# Results for crystals that contain tin: density and formation energy

This table collects calculated density and formation energy for 13 crystals that contain tin. The calculations used r2SCAN+rVV10 and were carried out in VASP. The column for mean atomic mass is derived from the formula of each crystal and involves no calculation.

```
crystal          structure  mean atomic mass (u)  density (g/cm³)  formation energy (eV/atom)
PdSn4                 Ccce                116.25            8.102                       -0.19
GeSnTe4              P-3m1                116.96            6.697                       -0.03
Ba2TiSnO6           P4/mmm                 53.72            6.686                       -3.06
TaSnSe2S2            P-3m1                 86.95            6.380                       -0.73
MoSnSe4               P2/m                 88.42            6.175                       -0.38
TiSnTe4               P3m1                112.83            6.120                       -0.45
MgSnTe2             P4/mmm                 99.55            5.674                       -0.60
Sc6Sn3Te11Se            Cm                100.40            5.465                       -1.08
GeSn3O6                 R3                 52.48            5.451                       -1.64
SiSnC                 P3m1                 52.94            5.082                        0.45
NbSnSeS3              P3m1                 64.46            4.927                       -0.68
Si4GeSn3                Cm                 67.64            4.417                        0.15
Mg2Sn         antifluorite                 55.77            3.611                       -0.24
```

The data give no clear connection between mean atomic mass and formation energy. For Ba2TiSnO6 and SiSnC, the mean atomic mass hardly differs (53.72 u against 52.94 u), whereas the formation energy differs markedly (-3.06 eV/atom against 0.45 eV/atom). The formation energy ranges from -3.06 eV/atom for Ba2TiSnO6 to 0.45 eV/atom for SiSnC.